Calculations with PBEsol, carried out in GPAW 26.7.0, provide the lattice parameter c and volume per atom of the 11 crystals of space group P312 that contain aluminium listed in the table below.

\begin{tabular}{lrr}
\hline
crystal & c (Å) & volume per atom (Å³) \\
\hline
TaMnAl10 & 8.79 & 15.099 \\
TaAl10Re & 8.85 & 15.335 \\
NbAl10Mo & 8.92 & 15.616 \\
Al10WMo & 8.84 & 15.200 \\
TiNbAl10 & 9.02 & 16.034 \\
TiTaAl10 & 8.97 & 16.020 \\
NbAl10W & 8.92 & 15.607 \\
TiAl10W & 8.95 & 15.579 \\
TaAl10Fe & 8.80 & 15.079 \\
TaCrAl10 & 8.84 & 15.257 \\
TaNbAl10 & 8.98 & 16.043 \\
\hline
\end{tabular}

Crystals with a larger lattice parameter c tend to have a larger volume per atom as well, although the relation is not strict. The tendency does not hold for TiAl10W and NbAl10Mo. The lattice parameter c is 8.95 Å for TiAl10W and 8.92 Å for NbAl10Mo, but the volume per atom of TiAl10W, 15.579 Å³, is smaller than the 15.616 Å³ of NbAl10Mo. A mean volume per atom of 15.878 Å³ is found for the 3 crystals that contain titanium, compared with 15.405 Å³ for the rest of the table. Of the crystals in the table, TaNbAl10 has the largest volume per atom (16.043 Å³) and TaAl10Fe the smallest (15.079 Å³).